Table of point defects in crystals that contain indium: change in volume per atom, distance to the site's neighbours and substitution energy

This table covers 12 point defects in crystals that contain indium. For each, the change in volume per atom, distance to the site's neighbours and substitution energy were computed with r2SCAN+rVV10. The unnamed code was used.

| crystal | crystal structure | defect | change in volume (%) | mean distance to neighbours (Å) | substitution energy (eV) |
|---|---|---|---|---|---|
| InS | Pnnm | Ge-doped, cell of 32 atoms | 4.800 | 2.494 | 3.240 |
| AlIn3N4 | P-43m | Cd-doped, cell of 32 atoms | 2.766 | 2.236 | 5.186 |
| Mg2InAgS4 | I-42m | Bi-doped, cell of 40 atoms | 2.264 | 2.769 | 4.676 |
| AlInB2P4 | Amm2 | Sn-doped, cell of 32 atoms | 1.469 | 2.473 | 2.405 |
| InCd2AgS4 | I-42m | Pb-doped, cell of 40 atoms | 1.165 | 2.666 | 1.686 |
| In2Si2O7 | C2/m | Hg-doped, cell of 33 atoms | 1.062 | 2.311 | 5.336 |
| ScAlGaInO6 | R3 | Zr-doped, cell of 40 atoms | 1.061 | 2.130 | 2.120 |
| In2Te3 | R-3m | Re-doped, cell of 35 atoms | 0.707 | 2.699 | 1.797 |
| Sc4InN3 | P6_3/mmc | Zr-doped, cell of 48 atoms | 0.144 | 2.179 | 0.452 |
| Mg2InAgTe4 | I-42m | Cd-doped, cell of 40 atoms | -0.183 | 2.812 | 0.935 |
| InAg6Sn | Pmm2 | Mg-doped, cell of 32 atoms | -1.163 | 2.979 | -0.712 |
| InGe2SbTe5 | P3m1 | As-doped, cell of 36 atoms | -1.192 | 2.967 | 0.396 |

When the crystals are compared, a higher substitution energy is usually matched by a larger change in volume per atom. One exception is Hg-doped In2Si2O7 compared with Ge-doped InS: Hg-doped In2Si2O7 has the higher substitution energy of the two (5.336 eV against 3.240 eV), yet its change in volume per atom is smaller (1.062 % against 4.800 %).

The same kind of deviation is also seen when Zr-doped ScAlGaInO6 is compared with Pb-doped InCd2AgS4. A higher substitution energy is computed for Zr-doped ScAlGaInO6 (2.120 eV against 1.686 eV). Even so, a smaller change in volume per atom is computed for Zr-doped ScAlGaInO6 (1.061 %) than for Pb-doped InCd2AgS4 (1.165 %). Of all entries, the substitution energy of Hg-doped In2Si2O7 is highest (5.336 eV). That of Mg-doped InAg6Sn is lowest (-0.712 eV). The defect energies are for neutral defects, with atoms exchanged with the pure elements.